Calculations with PBEsol in GPAW supplied the minimum direct gap, effective hole mass and effective electron mass shown here for 12 crystals that contain calcium. Mean atomic mass is not a calculated result but follows from the chemical formula.

```
crystal     structure  minimum direct gap (eV)  mean atomic mass (u)  hole mass (mₑ)  electron mass (mₑ)
CaHf2PbO6         R3m                    3.889                 70.03           1.582                 0.4
SrCaH4         Pmc2_1                    3.608                 21.96           2.825                 0.7
CaTe        rock salt                    2.520                 83.84           0.308                 0.3
BaCaMgTeO6      F-43m                    2.491                 42.53           1.110                 0.4
Ca3ZrTi2O9      P-3m1                    2.441                 30.08           1.300                 0.6
CaMg2P2         P-3m1                    2.350                 30.13           0.330                 0.4
Ca2ZnO3         P-6m2                    1.780                 32.26           1.883                 0.3
CaIn2Se4          I-4                    1.708                 83.66           1.010                 0.2
Ca2Zn2SeS3       P3m1                    1.440                 48.26           0.407                 0.2
CaBe2As2        P-3m1                    1.339                 41.59           0.216                 0.4
CaCu2Se2        P-3m1                    0.662                 65.02           0.226                 0.1
CaTaNO2        P4/mmm                    0.357                 53.41           0.266                 0.4
```

Effective hole mass and minimum direct gap tend to rise together here: where the effective hole mass is larger, the minimum direct gap is usually larger too. For Ca2ZnO3 (effective hole mass 1.883 mₑ, minimum direct gap 1.780 eV) and CaTe (effective hole mass 0.308 mₑ, minimum direct gap 2.520 eV), the tendency fails: the larger effective hole mass belongs to Ca2ZnO3, yet its minimum direct gap is smaller. Averaged over the 3 crystals that contain selenium, the minimum direct gap is 1.270 eV. For the rest, it is 2.308 eV.